For 6 crystals that contain cadmium I computed the degree of spin polarisation near the Fermi level and maximum atomic spin moment with r2SCAN in the unnamed plane-wave code, and the results are collected in the table below. These calculations start from structures that had already been relaxed with PBE. The mean atomic mass in the table is not a calculated result but follows directly from the formula.

```
crystal	mean atomic mass (u)	degree of spin polarisation (%)	max. spin moment of an atom (μB)
GdCdHgPt (F-43m)	166.3	6.2	7.10
Mn3CdTe4 (P-3m1)	98.5	21.9	4.43
CdCu2SnO4 (P-3m1)	52.8	69.7	0.20
CdCu3O4 (P3m1)	45.9	86.3	0.65
Eu3CdO4 (Pm-3m)	79.0	92.3	6.61
MgCd2CuO4 (P3m1)	47.1	93.0	0.61
```

Crystals with a higher mean atomic mass tend to have a lower degree of spin polarisation near the Fermi level, though the trend is not strict. The trend breaks for Eu3CdO4 relative to CdCu2SnO4, where a higher mean atomic mass (79.0 u rather than 52.8 u) comes with a degree of spin polarisation near the Fermi level that is higher, namely 92.3 % rather than 69.7 %. MgCd2CuO4 has the highest degree of spin polarisation near the Fermi level in the table at 93.0 %, while GdCdHgPt has the lowest at 6.2 %.